# Effective hole mass and formation energy of crystals of three elements

The table lists effective hole mass and formation energy for 14 crystals of three elements. All values were calculated with PBEsol in VASP.

<table>
<tr><th>crystal</th><th>hole mass (mₑ)</th><th>formation energy (eV/atom)</th></tr>
<tr><td>LiAlO2 (I4_1/amd)</td><td>1.33</td><td>−2.80</td></tr>
<tr><td>ScIn3O6 (Cm)</td><td>2.25</td><td>−2.08</td></tr>
<tr><td>In8AsP7 (Cm)</td><td>0.12</td><td>−0.10</td></tr>
<tr><td>ZnHgS2 (P2)</td><td>0.76</td><td>−0.36</td></tr>
<tr><td>MgCd2S3 (Imm2)</td><td>0.44</td><td>−0.88</td></tr>
<tr><td>KSnAs (P6_3mc)</td><td>0.30</td><td>−0.39</td></tr>
<tr><td>GaAlP2 (I-42d)</td><td>0.28</td><td>−0.49</td></tr>
<tr><td>Al3In5N8 (P3m1)</td><td>0.31</td><td>−0.48</td></tr>
<tr><td>Si3Sb4O12 (I-43d)</td><td>1.70</td><td>−2.11</td></tr>
<tr><td>LiScSe2 (P-6m2)</td><td>0.58</td><td>−1.41</td></tr>
<tr><td>Hf2N2O (C2/c)</td><td>0.68</td><td>−2.33</td></tr>
<tr><td>YIn4N5 (I4/m)</td><td>0.55</td><td>−0.28</td></tr>
<tr><td>Mg2Cd3O5 (Imm2)</td><td>1.50</td><td>−1.68</td></tr>
<tr><td>HfSnS4 (I-4)</td><td>0.99</td><td>−0.74</td></tr>
</table>

- The effective hole mass and the formation energy tend to move in opposite directions. Crystals with a larger effective hole mass mostly have a lower formation energy.
- ZnHgS2 goes against this trend. Its effective hole mass is larger than that of MgCd2S3, 0.76 mₑ against 0.44 mₑ. Yet its formation energy is higher, −0.36 eV/atom against −0.88 eV/atom.
- One more case is YIn4N5 against GaAlP2. For effective hole mass, YIn4N5 has 0.55 mₑ and GaAlP2 has 0.28 mₑ. For formation energy, YIn4N5 has −0.28 eV/atom and GaAlP2 has −0.49 eV/atom. YIn4N5 thus combines the larger effective hole mass with the higher formation energy.
- At the top of the formation energy range is In8AsP7, with −0.10 eV/atom. At the bottom is LiAlO2, with −2.80 eV/atom.
- Split the table by whether the crystals contain oxygen. The 5 that do average −2.20 eV/atom in formation energy. The rest average −0.57 eV/atom.